# Elastic constant C44 and density of states near the Fermi level of crystals that contain palladium from calculation

The elastic constant C44 and density of states near the Fermi level shown in the table for 6 crystals that contain palladium are not measured but computed, using AM05 as implemented in VASP.

```
crystal,structure,C44 (GPa),DOS within 0.2 eV of the Fermi level (states/eV per atom)
AuPd,CsCl type,102.84,0.65
LiPd2Ge,Heusler,78.07,0.44
LiPd2Pb,Heusler,47.21,0.42
LiPd2Si,Heusler,85.36,0.42
In2Pd,P4/mmm,16.02,0.38
Au3Pd,Cu3Au type,48.48,0.35
```

If we order the crystals by elastic constant C44, we see that those with a higher elastic constant C44 mostly also have a higher density of states near the Fermi level, though not in every case. LiPd2Si and LiPd2Ge run against this tendency. LiPd2Si has the higher elastic constant C44 (85.36 GPa against 78.07 GPa), while its density of states near the Fermi level of 0.42 states/eV per atom is lower than the 0.44 states/eV per atom of LiPd2Ge. The two ends of the table in elastic constant C44 are AuPd, with 102.84 GPa, and In2Pd, with 16.02 GPa, the former having the highest elastic constant C44 and the latter the lowest elastic constant C44.